This table contains 7 films that contain tellurium. Their surface energy and mean nearest-neighbour distance were computed with bond-order in LAMMPS.

| crystal | crystal structure | film | surface energy (J/m²) | mean nearest-neighbour distance (Å) |
|---|---|---|---|---|
| ZnCd4Te5(100) | Imm2 | 9.2 Å | 0.599 | 2.7232 |
| Cd3Te2Se(010) | Imm2 | 13.5 Å | 0.594 | 2.6827 |
| ZnTe(110) | zinc blende | 19.3 Å | 0.741 | 2.6058 |
| Cd2TeSe(100) | Pmn2_1 | 8.9 Å | 0.643 | 2.6520 |
| ZnCd2Te3(010) | Imm2 | 13.5 Å | 0.592 | 2.6812 |
| CdTe(110) | zinc blende | 6.9 Å | 0.572 | 2.7967 |
| ZnCdTe2(11-20) | R3m | 9.0 Å | 0.623 | 2.6522 |

The surface energy ranges from 0.572 J/m² for CdTe(110) to 0.741 J/m² for ZnTe(110). As a rule, crystals whose mean nearest-neighbour distance is larger have a lower surface energy. The tendency is not followed by ZnCd4Te5(100) and ZnCd2Te3(010). Although the mean nearest-neighbour distance of ZnCd4Te5(100) is larger (2.7232 Å against 2.6812 Å), its surface energy is higher than that of ZnCd2Te3(010) (0.599 J/m² against 0.592 J/m²).